### Films that contain niobium and their calculated density of states near the Fermi level and work function

Calculated density of states near the Fermi level and work function for 10 films that contain niobium are given in the table. The calculations used PBE as implemented in CP2K. Before these calculations, the structures were relaxed with a different method, PBEsol.

```
crystal         crystal structure    film  DOS within 0.2 eV of the Fermi level (states/eV per atom)  work function (eV)
NbCo3(111)             Cu3Au type   4.1 Å                                                       1.92               4.434
Nb4C3(11-20)                 R-3m   4.7 Å                                                       0.79               3.697
Nb3Mo4(110)                  C2/m   8.7 Å                                                       0.77               4.059
Ta2Nb3WC6(100)               C2/m   4.7 Å                                                       0.60               4.219
Ta2Nb2CN3(010)               C2/m   6.0 Å                                                       0.60               4.043
Nb3CN2(001)                  Immm   4.7 Å                                                       0.51               3.617
NbO(110)                    Pm-3m  16.8 Å                                                       0.50               3.232
Nb2RuWN3(100)                Imm2  10.5 Å                                                       0.49               3.690
TiTaNbC3(110)                I4mm   4.4 Å                                                       0.39               3.500
HfNbCN(11-20)               P-6m2   7.4 Å                                                       0.30               3.046
```

HfNbCN(11-20) shows the lowest density of states near the Fermi level (0.30 states/eV per atom), and NbCo3(111) the highest (1.92 states/eV per atom). As a rule, though not without exceptions, a larger work function goes together with a higher density of states near the Fermi level in this table. One departure from the trend: Ta2Nb3WC6(100) has a larger work function than Nb4C3(11-20) (4.219 eV versus 3.697 eV), while its density of states near the Fermi level is lower (0.60 states/eV per atom versus 0.79 states/eV per atom).